## On the volume per atom and density of crystals that contain tin

The table lists the volume per atom and density of 8 crystals that contain tin, calculated with MACE-MPA-0 in MACE.

\begin{tabular}{lrrr}
\hline
crystal & structure & volume per atom (Å³) & density (g/cm³) \\
\hline
Sn3CO8 & R3m & 23.094 & 2.97 \\
ScSi4Sn3 & Pm-3m & 21.898 & 4.87 \\
Si3SnO8 & C2/m & 9.107 & 5.03 \\
ZrWSn2Se4S4 & C2/m & 25.207 & 5.25 \\
SnSe & NiAs type & 27.980 & 5.87 \\
Ba2TiSnO6 & Pmm2 & 13.996 & 6.37 \\
Cd2SnTeSe2 & P-3m1 & 26.720 & 6.52 \\
FeCoSn2 & P2/m & 17.406 & 8.40 \\
\hline
\end{tabular}

Of the crystals in the table, SnSe has the largest volume per atom, 27.980 Å³, and Si3SnO8 the smallest volume per atom, 9.107 Å³. No tendency connects the density with the volume per atom among these crystals. Dividing the mean atomic mass by the volume per atom yields the density. If the mass is given in u and the volume in Å³, the result times 1.6605 is the density in g/cm³. A mean volume per atom of 26.636 Å³ is found for the 3 crystals that contain selenium, compared with 17.100 Å³ for the rest. The calculations say nothing about whether each of these crystals can be made. Some of them have so far existed only on paper.